For this exercise we took 15 crystals that contain niobium and calculated their density, bulk modulus, longitudinal speed of sound and Young's modulus with PBEsol, using Quantum ESPRESSO 7.5. The results are in the table.

```
crystal,density (g/cm³),bulk modulus (GPa),longitudinal speed of sound (km/s),Young's modulus (GPa)
NaNbO3 (cubic perovskite),4.446,194.4,8.732,274.28
NbAl3 (I4/mmm),4.618,133.9,7.813,260.97
NbGaO4 (I-4m2),5.157,180.7,6.888,132.14
Ti2NbB6 (R-3m),5.420,278.6,10.671,584.24
BaCaNb2O6 (Fm-3m),5.811,190.2,7.230,222.32
NbP (NiAs type),6.537,199.1,7.290,289.54
NbAsP (Cm),6.598,152.0,6.633,253.49
ZrTi2NbN4 (P4mm),6.773,292.1,8.749,426.60
NbRuP (half-Heusler),7.713,217.9,6.407,199.44
BaNb2PbO6 (Fm-3m),7.774,191.5,6.000,178.32
TaNbSi (P3m1),9.718,170.8,4.791,109.30
Nb7Au (Im-3m),10.183,194.2,5.345,193.67
NbGaPt (half-Heusler),11.044,184.2,5.037,191.22
Hf2NbC2N (I4mm),11.695,284.6,6.851,482.60
TaNbRuW (F-43m),14.671,264.9,5.390,314.99
```

The density and the longitudinal speed of sound tended to move in opposite directions. Crystals whose density was higher mostly had a longitudinal speed of sound that was lower. Not all crystals followed this. Compared with NbGaO4, ZrTi2NbN4 had a higher density, 6.773 g/cm³ against 5.157 g/cm³, and still a higher longitudinal speed of sound, 8.749 km/s against 6.888 km/s. Of all the crystals, Ti2NbB6 had the highest longitudinal speed of sound (10.671 km/s), while TaNbSi had the lowest (4.791 km/s).